### Mean nearest-neighbour distance and density of crystals that contain oxygen

Calculated mean nearest-neighbour distance and density of 11 crystals that contain oxygen are given below. Method: PBEsol. Program: VASP 6.6.1.

```json
[
  {"crystal": "LuGaO3", "structure": "R-3", "mean nearest-neighbour distance (Å)": 2.00, "density (g/cm³)": 8.6},
  {"crystal": "Gd2O3", "structure": "C2/m", "mean nearest-neighbour distance (Å)": 2.26, "density (g/cm³)": 8.5},
  {"crystal": "Ba3Ta2PbO9", "structure": "P6_3/mmc", "mean nearest-neighbour distance (Å)": 2.16, "density (g/cm³)": 7.5},
  {"crystal": "MgHgO2", "structure": "P-4m2", "mean nearest-neighbour distance (Å)": 2.05, "density (g/cm³)": 7.4},
  {"crystal": "BaZrO3", "structure": "cubic perovskite", "mean nearest-neighbour distance (Å)": 2.26, "density (g/cm³)": 6.3},
  {"crystal": "Zn2CdO3", "structure": "C2", "mean nearest-neighbour distance (Å)": 2.01, "density (g/cm³)": 6.1},
  {"crystal": "TiNb3O8", "structure": "P2/m", "mean nearest-neighbour distance (Å)": 1.99, "density (g/cm³)": 5.6},
  {"crystal": "CaSn2O5", "structure": "C2/c", "mean nearest-neighbour distance (Å)": 2.01, "density (g/cm³)": 5.3},
  {"crystal": "NbV3O8", "structure": "P2/m", "mean nearest-neighbour distance (Å)": 1.91, "density (g/cm³)": 5.0},
  {"crystal": "Ti3VO8", "structure": "Cmmm", "mean nearest-neighbour distance (Å)": 1.92, "density (g/cm³)": 4.4},
  {"crystal": "Ca4Ti2SiGeO12", "structure": "I4/mmm", "mean nearest-neighbour distance (Å)": 1.99, "density (g/cm³)": 4.3}
]
```

In most cases, the higher the density, the larger the mean nearest-neighbour distance. LuGaO3 and BaZrO3 depart from this. The density of LuGaO3 is higher (8.6 g/cm³ against 6.3 g/cm³), but its mean nearest-neighbour distance is smaller (2.00 Å against 2.26 Å).